**Results for crystals that contain lead: density and mean nearest-neighbour distance**

Listed are 13 crystals that contain lead with their density and mean nearest-neighbour distance, as calculated in UPET with PET-OMAD-S. Mean atomic masses were taken from the formulas and were not a result of the calculations.

```json
[
  {"crystal": "AgPb", "structure": "P4/mmm", "density (g/cm³)": 11.5, "mean nearest-neighbour distance (Å)": 3.10, "mean atomic mass (u)": 158},
  {"crystal": "HgSn2Pb2Te5", "structure": "P4mm", "density (g/cm³)": 8.1, "mean nearest-neighbour distance (Å)": 3.01, "mean atomic mass (u)": 149},
  {"crystal": "Hg3PbTe3Se", "structure": "P4/mmm", "density (g/cm³)": 9.6, "mean nearest-neighbour distance (Å)": 2.97, "mean atomic mass (u)": 159},
  {"crystal": "SiPb", "structure": "NiAs type", "density (g/cm³)": 7.9, "mean nearest-neighbour distance (Å)": 2.92, "mean atomic mass (u)": 118},
  {"crystal": "Ge3PbSe4", "structure": "Pm-3m", "density (g/cm³)": 6.5, "mean nearest-neighbour distance (Å)": 2.87, "mean atomic mass (u)": 93},
  {"crystal": "Cd5PbSe6", "structure": "P-3m1", "density (g/cm³)": 7.4, "mean nearest-neighbour distance (Å)": 2.83, "mean atomic mass (u)": 104},
  {"crystal": "Li4Au2SnPb", "structure": "R3m", "density (g/cm³)": 9.0, "mean nearest-neighbour distance (Å)": 2.77, "mean atomic mass (u)": 93},
  {"crystal": "Nb6InPb", "structure": "Pm-3", "density (g/cm³)": 9.9, "mean nearest-neighbour distance (Å)": 2.70, "mean atomic mass (u)": 110},
  {"crystal": "ZrPbS", "structure": "P4/nmm", "density (g/cm³)": 8.6, "mean nearest-neighbour distance (Å)": 2.67, "mean atomic mass (u)": 110},
  {"crystal": "PbHCl", "structure": "P4/nmm", "density (g/cm³)": 7.3, "mean nearest-neighbour distance (Å)": 2.60, "mean atomic mass (u)": 81},
  {"crystal": "SiGe2Pb", "structure": "P3m1", "density (g/cm³)": 6.1, "mean nearest-neighbour distance (Å)": 2.50, "mean atomic mass (u)": 95},
  {"crystal": "TiPbTeO2", "structure": "I4mm", "density (g/cm³)": 8.0, "mean nearest-neighbour distance (Å)": 2.31, "mean atomic mass (u)": 83},
  {"crystal": "Si3PbC4", "structure": "P-43m", "density (g/cm³)": 5.9, "mean nearest-neighbour distance (Å)": 1.96, "mean atomic mass (u)": 42}
]
```

A tendency showed between mean atomic mass and density: the two mostly rose together. Against this tendency, SiPb had a higher mean atomic mass than Li4Au2SnPb (118 u and 93 u) but a lower density (7.9 g/cm³ and 9.0 g/cm³). Compared with Li4Au2SnPb, the crystal SiPb had the heavier atoms and still the lower density. This followed from density being mean atomic mass over volume per atom: the atoms of SiPb took up 24.7 Å³ each and those of Li4Au2SnPb 17.3 Å³. The tendency also failed for SiGe2Pb compared with TiPbTeO2: the mean atomic mass was 95 u for SiGe2Pb and 83 u for TiPbTeO2, so SiGe2Pb had the higher mean atomic mass, but the density of SiGe2Pb (6.1 g/cm³) was lower than that of TiPbTeO2 (8.0 g/cm³). Density is the mean atomic mass divided by the volume per atom. For SiGe2Pb the volume per atom was 26.0 Å³, against 17.1 Å³ for TiPbTeO2, which made SiGe2Pb less dense despite its heavier atoms.